# Comparing density and volume per atom across crystals that contain molybdenum

For 15 crystals that contain molybdenum, the density and volume per atom were calculated with rev-vdW-DF2. The calculations were done in VASP. The table shows the results. The mean atomic mass is not a calculated result. It follows directly from the chemical formula.

| crystal | structure | mean atomic mass (u) | density (g/cm³) | volume per atom (Å³) |
|---|---|---|---|---|
| Mo2Te3Se | Pm | 108.95 | 7.436 | 24.3 |
| TaMoTe2Se2 | P-6m2 | 115.01 | 8.133 | 23.5 |
| Ti2MoSn2Se10 | C2 | 81.25 | 5.800 | 23.3 |
| MoTeSe | R3m | 100.84 | 7.328 | 22.8 |
| PtMoSe4 | P3m1 | 101.15 | 7.832 | 21.4 |
| W3MoTe4S4 | P3m1 | 107.18 | 8.327 | 21.4 |
| Ta2MoSe4S2 | P3m1 | 93.09 | 7.280 | 21.2 |
| WMoSe4 | Pmmn | 99.28 | 8.017 | 20.6 |
| MoSe2 | CdI2 type | 84.63 | 6.911 | 20.3 |
| ZrMoS4 | P3m1 | 52.57 | 4.341 | 20.1 |
| TaMoSe2S2 | P3m1 | 83.16 | 6.926 | 19.9 |
| Mo2TeS3 | P3m1 | 69.28 | 5.905 | 19.5 |
| TaMoS4 | P-6m2 | 67.52 | 6.021 | 18.6 |
| Ti2AlMo | P4/mmm | 54.67 | 5.704 | 15.9 |
| WMo3O12 | Pm | 41.48 | 5.403 | 12.7 |

W3MoTe4S4 has a density of 8.327 g/cm³. This is the highest density in the table. ZrMoS4 has the lowest density, at 4.341 g/cm³. In most cases, a higher density goes with a higher mean atomic mass. The trend does not hold for WMoSe4 and Mo2Te3Se. WMoSe4 has a density of 8.017 g/cm³, while Mo2Te3Se has 7.436 g/cm³. However, WMoSe4 has a mean atomic mass of 99.28 u, which is lower than the 108.95 u of Mo2Te3Se. Why is Mo2Te3Se less dense than WMoSe4, even with its heavier atoms? The answer lies in the volume per atom. In Mo2Te3Se it is 24.3 Å³. In WMoSe4 it is 20.6 Å³. The larger volume outweighs the extra mass. I split the table into two groups. The 9 crystals that contain selenium have a mean density of 7.296 g/cm³. For the rest, the mean is 5.950 g/cm³. Not every crystal here has been made. Some exist only on paper. The calculations do not tell us which ones can be made.